The table lists the density and volume per atom of 13 crystals that contain chlorine, calculated with SevenNet-l3i5 in SevenNet. The mean atomic mass is taken from the formula, not from any calculation.

| crystal | structure | mean atomic mass (u) | density (g/cm³) | volume per atom (Å³) |
|---|---|---|---|---|
| Na4InBH8Cl2O8 | P-4m2 | 17.7 | 2.414 | 12.2 |
| Na2BrCl | P4/mmm | 40.3 | 2.642 | 25.4 |
| Mg4Cr4P4BrCl3 | Imm2 | 38.5 | 2.702 | 23.6 |
| CaClF | P4/nmm | 31.5 | 2.943 | 17.8 |
| K2ReCl6 | Fm-3m | 53.0 | 3.072 | 28.7 |
| Sc4PClO4 | C2/m | 31.0 | 3.114 | 16.5 |
| LiAgCl2 | Pmn2_1 | 46.4 | 3.195 | 24.1 |
| K2WBr2Cl4 | I4/mmm | 62.6 | 3.446 | 30.2 |
| LiCuCl2 | P4/mmm | 35.3 | 3.498 | 16.8 |
| Cs2TaCl6 | Fm-3m | 73.3 | 3.605 | 33.7 |
| Ni2NCl | P4_2 | 41.7 | 4.899 | 14.1 |
| Y4SbClO4 | C2/m | 57.7 | 5.013 | 19.1 |
| TaClO2 | P4/mmm | 62.1 | 5.431 | 19.0 |

A larger volume per atom tends to go with a higher mean atomic mass. Against this, Na2BrCl has a larger volume per atom than TaClO2 (25.4 Å³ against 19.0 Å³) but a lower mean atomic mass (40.3 u against 62.1 u).